### Results for crystals of space group P-3m1 that contain tellurium: lattice parameter a and formation energy

For 9 crystals of space group P-3m1 that contain tellurium, the lattice parameter a and formation energy were calculated with LDA using SIESTA, and the table gives the results.

```
crystal     a (Å)  formation energy (eV/atom)
Bi2SbTe3     4.72                     -0.0537
GeSn2Te2Se   4.27                     -0.3000
GeSb4Te7     4.25                     -0.1292
Ga2Pb2Te5    4.23                     -0.2150
Ga2Sn2Te5    4.16                     -0.2120
Ga2Ge2Te5    4.07                     -0.1393
GaInTeSe     4.02                     -0.3557
Pt2TeSe3     3.83                     -0.2949
Ti3TaTe8     3.67                     -0.6389
```

Of all entries, Bi2SbTe3 reaches the largest lattice parameter a (4.72 Å) and Ti3TaTe8 the smallest (3.67 Å). The formation energy and the lattice parameter a mostly rise together across the table. Compare Ga2Ge2Te5 with GeSn2Te2Se: the formation energy is -0.1393 eV/atom against -0.3000 eV/atom, while the lattice parameter a is 4.07 Å against 4.27 Å, so Ga2Ge2Te5 has the smaller lattice parameter a despite the higher formation energy. In the series Ga2Ge2Te5 4.07 Å, Ga2Sn2Te5 4.16 Å, Ga2Pb2Te5 4.23 Å, one element moves down a group, and the lattice parameter a rises at each step.